For 7 films that contain nitrogen, the table gives the work function and density of states near the Fermi level as obtained from optB88-vdW calculations carried out with SIESTA. The atomic positions and cell shapes had already been relaxed with r2SCAN before the present calculations.

| crystal | crystal structure | film | work function (eV) | DOS within 0.2 eV of the Fermi level (states/eV per atom) |
|---|---|---|---|---|
| HfTiCrN3(010) | Imm2 | 6.5 Å | 3.116 | 0.38 |
| Nb2Cr2CN(110) | P4mm | 6.4 Å | 4.040 | 0.61 |
| Zr3N2(0001) | R-3c | 10.4 Å | 4.194 | 0.76 |
| ZrTi4N5(001) | Immm | 22.8 Å | 2.901 | 0.46 |
| ZrN(001) | rock salt | 6.8 Å | 2.270 | 0.32 |
| TaMoN(101) | P4/nmm | 8.6 Å | 4.371 | 0.55 |
| HfTi2CN2(10-10) | P-3m1 | 10.7 Å | 3.794 | 0.38 |

As a rule, though not always, a crystal with a larger work function also has a higher density of states near the Fermi level. HfTi2CN2(10-10) and ZrTi4N5(001) go against this trend. HfTi2CN2(10-10) has the larger work function of the two (3.794 eV against 2.901 eV), yet its density of states near the Fermi level, 0.38 states/eV per atom, is lower than that of ZrTi4N5(001), 0.46 states/eV per atom. Taking the 3 crystals that contain titanium as one group and the rest as another, the mean density of states near the Fermi level comes to 0.41 states/eV per atom and 0.56 states/eV per atom. The density of states near the Fermi level ranges from 0.32 states/eV per atom for ZrN(001) to 0.76 states/eV per atom for Zr3N2(0001).